The table lists formation energy, maximum zone-centre phonon frequency without LO shift and volume per atom for 9 crystals that contain silicon, calculated with PBEsol in VASP. The calculations do not produce the mean atomic mass. The formula determines it.

| crystal | structure | mean atomic mass (u) | formation energy (eV/atom) | max. phonon at Γ, no LO shift (cm⁻¹) | volume per atom (Å³) |
|---|---|---|---|---|---|
| NaCdSi | P4/nmm | 54.5 | 0.10 | 251.15 | 22.5 |
| CoSi | CsCl type | 43.5 | −0.53 | 283.34 | 10.4 |
| WSiGe2 | P-4m2 | 89.3 | 0.94 | 320.67 | 21.9 |
| Co2PtSi3 | P4/mmm | 66.2 | −0.42 | 337.35 | 11.6 |
| V3Si | Pm-3n | 45.2 | −0.52 | 352.05 | 12.6 |
| ZrHfSi2 | P4/mmm | 81.5 | −0.67 | 364.50 | 18.8 |
| SiGe5 | Imm2 | 65.2 | 0.01 | 386.01 | 22.2 |
| ZrTiSi | P-62m | 55.7 | −0.86 | 431.31 | 17.2 |
| CaSi6N8 | Imm2 | 21.4 | −1.23 | 1077.54 | 11.8 |

Of all entries, WSiGe2 has the highest formation energy, 0.94 eV/atom, and CaSi6N8 the lowest, −1.23 eV/atom. Crystals with a higher maximum zone-centre phonon frequency without LO shift tend to have a lower formation energy. Not every pair follows the rule. The maximum zone-centre phonon frequency without LO shift of SiGe5 is higher than that of CoSi, 386.01 cm⁻¹ against 283.34 cm⁻¹, yet its formation energy, 0.01 eV/atom, is higher than that of CoSi, −0.53 eV/atom.